The Poisson's ratio, bulk modulus and longitudinal speed of sound tabulated here were calculated for 6 crystals of space group P-43m. The calculations used PET-MAD-S 1.6 and were run in UPET.

```
crystal     Poisson's ratio  bulk modulus (GPa)  longitudinal speed of sound (km/s)
Ga4As3P               0.234                  66                               4.941
Al4As3P               0.252                  70                               6.099
Ga3InSb4              0.263                  46                               3.801
In4As3P               0.309                  58                               4.130
In4P3N                0.332                  78                               4.775
TaNbTl6Se8            0.376                  22                               2.077
```

Crystals with a higher bulk modulus tend, on the whole, to have a higher longitudinal speed of sound as well. An exception is In4P3N compared with Ga4As3P: although the bulk modulus of In4P3N is higher (78 GPa against 66 GPa), its longitudinal speed of sound is lower (4.775 km/s against 4.941 km/s). The highest longitudinal speed of sound in the table belongs to Al4As3P (6.099 km/s). The lowest longitudinal speed of sound belongs to TaNbTl6Se8 (2.077 km/s).